Crystals of space group Pm-3m: minimum direct gap, mean nearest-neighbour distance and formation energy

For 6 crystals of space group Pm-3m, the minimum direct gap, mean nearest-neighbour distance and formation energy were calculated with PBEsol, using VASP, and are collected in the table that follows.

```
crystal  minimum direct gap (eV)  mean nearest-neighbour distance (Å)  formation energy (eV/atom)
Na3AuO                      0.99                                 2.46                     -0.7786
K3IO                        1.08                                 2.85                     -1.3352
Mg3AsH3                     2.16                                 2.45                     -0.0530
Li3BrO                      4.30                                 2.13                     -1.7886
Mg3H3N                      3.50                                 2.09                     -0.4974
Zr3TiO8                     1.68                                 2.14                     -3.3387
```

A larger minimum direct gap is generally accompanied by a smaller mean nearest-neighbour distance in this table. The tendency does not hold in every case. Compare K3IO and Na3AuO: the former has the larger minimum direct gap (1.08 eV against 0.99 eV), but its mean nearest-neighbour distance is larger (2.85 Å against 2.46 Å).